**Crystals of space group R3 and their band gap, density and mean nearest-neighbour distance**

The table contains 8 crystals of space group R3. For each crystal it shows the band gap, density and mean nearest-neighbour distance, calculated with SCAN in VASP 6.6.1.

| crystal | band gap (eV) | density (g/cm³) | mean nearest-neighbour distance (Å) |
|---|---|---|---|
| ScAlBi2O6 | 3.28 | 7.915 | 2.01 |
| Sc3BiO6 | 3.30 | 5.771 | 2.10 |
| Co4Si3Ge | 0.00 | 7.583 | 2.30 |
| LiTaNbHO6 | 3.31 | 6.462 | 1.75 |
| YAl3O6 | 5.88 | 4.630 | 1.90 |
| Si7Ge | 0.00 | 3.024 | 2.33 |
| Li2SbAsO6 | 3.88 | 4.929 | 1.90 |
| Sc2AlInO6 | 4.54 | 4.945 | 1.98 |

As a rule of thumb for this table, the larger the mean nearest-neighbour distance, the smaller the band gap. Not every pair of crystals follows it. Compare Sc2AlInO6 and LiTaNbHO6. Sc2AlInO6 has the larger mean nearest-neighbour distance, 1.98 Å against 1.75 Å. Its band gap, however, is larger: 4.54 eV against 3.31 eV. If we take the 3 crystals that contain aluminium, their average band gap is 4.57 eV. The remaining crystals average 2.10 eV.